### Comparing density, volume per atom and band gap across crystals that contain sulfur

I calculated the density, volume per atom and band gap of 9 crystals that contain sulfur with LDA. The program used was SIESTA 5.4.2. The results are collected in the table.

```
crystal        structure  density (g/cm³)  volume per atom (Å³)  band gap (eV)
TlCo2S2           I4/mmm            7.771                  16.5            0.0
WMo3TeS7              Pm            6.244                  18.3            0.0
ZrHf3S8             P2/m            5.923                  20.6            0.5
ZrHfS4              P2/m            5.305                  20.8            0.4
MgZnS2              R-3m            2.891                  22.1            1.8
Zn2CdSe2S           P3m1            5.257                  22.8            1.3
Cd2Sn2Se3S           R3m            6.454                  23.5            0.0
Zr4Te2Se3S3           Pm            5.504                  24.0            0.0
Al3GaIn4Se5S3         Pm            4.562                  25.0            1.0
```

Crystals with a larger band gap tend to have a lower density. This is a general trend and not a strict rule. One exception can be seen when ZrHf3S8 is compared with ZrHfS4. ZrHf3S8 has the larger band gap, 0.5 eV against 0.4 eV. But its density is higher, 5.923 g/cm³ against 5.305 g/cm³. We should keep one limit in mind. These calculations cannot tell whether each crystal can actually be made. Some are only known on paper.